## Band gap on the k-point mesh, formation energy and maximum atomic spin moment across a set of crystals of four elements

In the following table, 12 crystals of four elements are compared by their band gap on the k-point mesh, formation energy and maximum atomic spin moment. These values come from calculations with PBE+U in VASP 6.6.1. A gap below 0.1 eV counts as zero. It should be said that the mean atomic mass is taken from the formula and not from the calculations.

| crystal | structure | gap on the k-point mesh (eV) | formation energy (eV/atom) | mean atomic mass (u) | max. spin moment of an atom (μB) |
|---|---|---|---|---|---|
| EuRe2SiC | Cmcm | 0.00 | -0.208 | 113 | 6.62 |
| Ba2VAuO6 | I4/mmm | 0.00 | -2.214 | 62 | 0.00 |
| Sr2FeWO6 | P2_1/c | 2.42 | -2.681 | 51 | 3.74 |
| BaY2FeO5 | P4/mbm | 2.47 | -3.176 | 50 | 3.68 |
| VAlW2O8 | P2/c | 1.87 | -2.473 | 48 | 1.88 |
| Rb4MgFe3F12 | C222 | 3.41 | -2.977 | 38 | 3.80 |
| Li2Ni3ReO8 | R-3m | 0.00 | -1.670 | 36 | 1.65 |
| Mn3NiAs2O9 | C2 | 1.49 | -1.830 | 34 | 4.62 |
| Mg2Nb2Cr2O9 | C2 | 1.07 | -2.760 | 32 | 3.68 |
| CaV2GeO6 | Cc | 0.90 | -2.574 | 31 | 1.96 |
| NaV3Ni2O8 | Cm | 0.58 | -2.041 | 30 | 1.82 |
| Li3V2CuO6 | C2/m | 0.16 | -2.178 | 24 | 1.07 |

In most cases, a crystal with a higher formation energy has a smaller band gap on the k-point mesh. An exception is Mn3NiAs2O9: its formation energy is higher than that of Ba2VAuO6 (-1.830 eV/atom against -2.214 eV/atom), yet its band gap on the k-point mesh is larger (1.49 eV against 0.00 eV).

VAlW2O8 and Mg2Nb2Cr2O9 also go against the tendency. Although VAlW2O8 has a higher formation energy than Mg2Nb2Cr2O9, at -2.473 eV/atom versus -2.760 eV/atom, the band gap on the k-point mesh of VAlW2O8 is larger, with 1.87 eV against 1.07 eV for Mg2Nb2Cr2O9. The mean band gap on the k-point mesh is 2.77 eV for the 3 crystals that contain iron and 0.67 eV for the others.

It should be kept in mind that these calculations cannot tell whether every one of these crystals can be made. Some of them exist only on paper.